We ran r2SCAN calculations in VASP for 12 crystals that contain nitrogen. The table shows the resulting refractive index at 193 nm, reflectance at 589 nm and volume per atom.

```
crystal	refractive index at 193 nm	reflectance at 589 nm (%)	volume per atom (Å³)
GaN (zinc blende)	2.9	19.00	11.443
ZrN (rock salt)	2.6	94.56	12.069
Sc3Ga5N8 (I-4m2)	2.3	19.53	12.598
CuAsN2 (P1)	2.2	20.17	11.803
Sn2PN3 (P2_1)	2.2	35.69	13.470
CuAsN2 (C2)	2.1	24.84	11.577
Al6As5N (P31m)	1.8	27.81	20.119
CuSeCN (P6_3mc)	1.7	17.34	19.547
CaMg2BiN (P4/mmm)	1.3	35.53	19.158
Lu5YAl2N2 (I4/mmm)	1.3	53.69	20.063
Lu3AlN (Pm-3m)	1.2	53.55	19.724
Y3AlN (Pm-3m)	1.2	55.09	21.686
```

Similar volume per atom does not mean similar refractive index at 193 nm. GaN has 11.443 Å³ and CuAsN2 (C2) has 11.577 Å³. But the refractive index at 193 nm is 2.9 for GaN and 2.1 for CuAsN2 (C2). Crystals with a larger volume per atom tend to have a lower refractive index at 193 nm.

Compare Sc3Ga5N8 (volume per atom 12.598 Å³, refractive index at 193 nm 2.3) with CuAsN2 (C2) (volume per atom 11.577 Å³, refractive index at 193 nm 2.1). Sc3Ga5N8 has the larger volume per atom, yet the higher refractive index at 193 nm. Al6As5N and CaMg2BiN are also an exception. Al6As5N has the larger volume per atom (20.119 Å³ against 19.158 Å³). But its refractive index at 193 nm is higher: 1.8 against 1.3.